We calculated the gap between filled and empty levels and distance to the site's neighbours of 12 point defects in crystals that contain selenium using HSE06 as implemented in the unnamed code. The table below collects the values.

| crystal | crystal structure | defect | gap between filled and empty levels (eV) | mean distance to neighbours (Å) |
|---|---|---|---|---|
| Sn2Pb4Te5Se | P3m1 | Ge-doped, cell of 36 atoms | 0.89 | 3.14 |
| MgPb5Se4S2 | C2/m | In-doped, cell of 48 atoms | 0.00 | 3.01 |
| GaAgSe2 | I-42d | Cl-doped, cell of 32 atoms | 0.00 | 2.80 |
| Ag2HgSiTe2Se2 | C2 | Au-doped, cell of 32 atoms | 0.00 | 2.70 |
| AlCuSe2 | I-42d | 25% Ag | 2.23 | 2.61 |
| Cu2ZnSnSe4 | I-42m | Zr-doped, cell of 40 atoms | 1.01 | 2.55 |
| CdSe | wurtzite | 6.25% Zn | 1.56 | 2.50 |
| In2Ag2Se3S | C2 | Ge-doped, cell of 32 atoms | 0.00 | 2.49 |
| InAg2BSe4 | I-4 | Ga-doped, cell of 32 atoms | 1.61 | 2.45 |
| HgSe | zinc blende | Al-doped, cell of 32 atoms | 0.00 | 2.44 |
| InCuSiSe4 | I-4 | Al-doped, cell of 35 atoms | 0.00 | 2.39 |
| ZnCu2GeSe4 | I-42m | P-doped, cell of 32 atoms | 0.00 | 2.29 |

At one end of the range was Ge-doped Sn2Pb4Te5Se, with a distance to the site's neighbours of 3.14 Å. At the other was P-doped ZnCu2GeSe4, with 2.29 Å. No clear link between the distance to the site's neighbours and the gap between filled and empty levels emerged from these values.